We compute the bulk modulus, elastic constant C13 and basal-plane lattice thermal conductivity at 300 K of 9 crystals of space group P3m1 with PET-MAD-S 1.6, using UPET, and collect the results in the table below.

| crystal | bulk modulus (GPa) | C13 (GPa) | basal-plane lattice thermal conductivity at 300 K (W/(m K)) |
|---|---|---|---|
| Al6SbAs3P2 | 68.6 | 32.54 | 41 |
| Cd6SeS5 | 58.5 | 43.91 | 6 |
| Ga2InP3 | 72.8 | 36.37 | 41 |
| In6SbAs3P2 | 56.2 | 32.35 | 13 |
| In3SbAsP | 53.1 | 31.99 | 13 |
| Al2SbP | 62.9 | 32.12 | 35 |
| Zn4Te2SeS | 55.4 | 31.37 | 10 |
| Zn3Cd3Se2S4 | 60.9 | 42.62 | 7 |
| Al2BAs3 | 81.5 | 40.28 | 49 |

Al2BAs3 has the highest bulk modulus in the table (81.5 GPa), and In3SbAsP has the lowest bulk modulus (53.1 GPa). The basal-plane lattice thermal conductivity at 300 K and the bulk modulus follow a common trend: where the basal-plane lattice thermal conductivity at 300 K is higher, the bulk modulus is usually higher too. The trend does not hold for In3SbAsP and Cd6SeS5. Although the basal-plane lattice thermal conductivity at 300 K of In3SbAsP is higher (13 W/(m K) against 6 W/(m K)), its bulk modulus is lower (53.1 GPa against 58.5 GPa). We find a further counterexample in In6SbAs3P2 and Zn3Cd3Se2S4. With 13 W/(m K), In6SbAs3P2 has the higher basal-plane lattice thermal conductivity at 300 K, while Zn3Cd3Se2S4 reaches 7 W/(m K). The bulk modulus of In6SbAs3P2, however, is lower, at 56.2 GPa compared with 60.9 GPa for Zn3Cd3Se2S4.